This table contains 6 crystals of space group Pmma. For each, the lattice parameter b and lattice parameter c were calculated with PBE+D3(BJ) in the unnamed plane-wave code.

| crystal | b (Å) | c (Å) |
|---|---|---|
| WSnS4 | 3.35 | 6.43 |
| NbMoSe4 | 3.35 | 5.81 |
| WMoSe4 | 3.28 | 5.68 |
| TaWS4 | 3.23 | 5.61 |
| WMoS4 | 3.15 | 5.46 |
| VMoS4 | 3.14 | 5.46 |

The lattice parameter b and the lattice parameter c tend to rise together: where the lattice parameter b is larger, the lattice parameter c is mostly larger as well.